## Mean nearest-neighbour distance and surface energy of films with (11-20) faces: calculated values

Using LAMMPS and Stillinger-Weber, we determined the mean nearest-neighbour distance and surface energy of 9 films with (11-20) faces. The table summarizes these results.

| crystal | crystal structure | film | mean nearest-neighbour distance (Å) | surface energy (J/m²) |
|---|---|---|---|---|
| HgSe(11-20) | wurtzite | 6.6 Å | 2.634 | 0.53 |
| Cd3SeS2(11-20) | P3m1 | 8.5 Å | 2.540 | 0.86 |
| ZnCdSeS(11-20) | R3m | 8.1 Å | 2.425 | 0.93 |
| ZnCdSe2(11-20) | P3m1 | 10.5 Å | 2.493 | 0.83 |
| HgCdTe2(11-20) | R3m | 9.4 Å | 2.799 | 0.51 |
| ZnHgS2(11-20) | R3m | 7.9 Å | 2.390 | 0.87 |
| CdHgS2(11-20) | P3m1 | 8.3 Å | 2.529 | 0.79 |
| CdS(11-20) | wurtzite | 6.2 Å | 2.526 | 0.92 |
| GaN(11-20) | wurtzite | 11.1 Å | 1.954 | 2.42 |

- Crystals with a higher surface energy mostly showed a smaller mean nearest-neighbour distance.
- Against this tendency, the surface energy of Cd3SeS2(11-20) (0.86 J/m²) exceeded that of ZnCdSe2(11-20) (0.83 J/m²), while the mean nearest-neighbour distance of Cd3SeS2(11-20), at 2.540 Å, was larger than that of ZnCdSe2(11-20), at 2.493 Å.
- Of the crystals listed, HgCdTe2(11-20) had the largest mean nearest-neighbour distance (2.799 Å) and GaN(11-20) the smallest (1.954 Å).